### Density, elastic constant C11 and longitudinal speed of sound of crystals of space group R-3m

The density, elastic constant C11 and longitudinal speed of sound in this table came from PET-MAD-S 1.6 calculations run in UPET, one for each of the 12 crystals of space group R-3m.

```json
[
  {"crystal": "Hf3MoC4", "density (g/cm³)": 11.94, "C11 (GPa)": 479.5, "longitudinal speed of sound (km/s)": 6.28},
  {"crystal": "Tl2CS", "density (g/cm³)": 9.75, "C11 (GPa)": 126.2, "longitudinal speed of sound (km/s)": 3.60},
  {"crystal": "Nb3Mo2N5", "density (g/cm³)": 8.51, "C11 (GPa)": 331.4, "longitudinal speed of sound (km/s)": 6.09},
  {"crystal": "YGa4N5", "density (g/cm³)": 7.00, "C11 (GPa)": 414.0, "longitudinal speed of sound (km/s)": 7.29},
  {"crystal": "In2TeS", "density (g/cm³)": 6.15, "C11 (GPa)": 74.2, "longitudinal speed of sound (km/s)": 3.52},
  {"crystal": "Y4GaN5", "density (g/cm³)": 6.05, "C11 (GPa)": 285.4, "longitudinal speed of sound (km/s)": 6.68},
  {"crystal": "SrCdF4", "density (g/cm³)": 5.27, "C11 (GPa)": 126.2, "longitudinal speed of sound (km/s)": 5.01},
  {"crystal": "Zr3Si3N8", "density (g/cm³)": 5.04, "C11 (GPa)": 421.3, "longitudinal speed of sound (km/s)": 8.95},
  {"crystal": "Ge2SeS", "density (g/cm³)": 5.03, "C11 (GPa)": 102.9, "longitudinal speed of sound (km/s)": 4.57},
  {"crystal": "ZnCdC2N4", "density (g/cm³)": 4.53, "C11 (GPa)": 119.5, "longitudinal speed of sound (km/s)": 5.70},
  {"crystal": "Li4AgBr5", "density (g/cm³)": 4.18, "C11 (GPa)": 53.3, "longitudinal speed of sound (km/s)": 3.60},
  {"crystal": "Cs2HF", "density (g/cm³)": 4.05, "C11 (GPa)": 26.1, "longitudinal speed of sound (km/s)": 2.58}
]
```

There was a rough trend: a higher elastic constant C11 tended to come with a higher longitudinal speed of sound. One exception was Hf3MoC4 against YGa4N5. Hf3MoC4 had the higher elastic constant C11 (479.5 GPa against 414.0 GPa), yet its longitudinal speed of sound was lower, 6.28 km/s against 7.29 km/s.

We grouped together the 5 crystals that contain nitrogen. Their elastic constant C11 averaged 314.3 GPa, while the other crystals averaged 141.2 GPa. Of all the crystals, Hf3MoC4 had the highest elastic constant C11, 479.5 GPa, and Cs2HF had the lowest elastic constant C11, 26.1 GPa.